This table covers 6 crystals of space group P3m1 that contain carbon. Their formation energy, lattice parameter a and net spin moment per atom were obtained from calculations with PBE in VASP 6.6.1.

| crystal | formation energy (eV/atom) | a (Å) | net moment per atom (μB) |
|---|---|---|---|
| Ta3Cr3C4 | -0.2349 | 3.0565 | 0.206 |
| Ti2TaCN2 | -0.9611 | 2.9650 | 0.210 |
| TaVC2 | -0.0412 | 3.4012 | 0.060 |
| TiCr4CN4 | -0.5363 | 2.7234 | 0.073 |
| Ti3Cr3Al2C4 | -0.4565 | 2.9959 | 0.272 |
| TiCrC | -0.3889 | 2.9185 | 0.150 |

Where the lattice parameter a is larger, the formation energy is usually higher too. Ti2TaCN2 has a larger lattice parameter a than TiCr4CN4 (2.9650 Å against 2.7234 Å), yet its formation energy is lower, at -0.9611 eV/atom against -0.5363 eV/atom. The lattice parameter a ranges from 2.7234 Å for TiCr4CN4 to 3.4012 Å for TaVC2. Of the entries, 3 contain tantalum. Their lattice parameter a averages 3.1409 Å, against 2.8793 Å for the others.

These calculations do not show whether every crystal listed can actually be made. Some are known only on paper.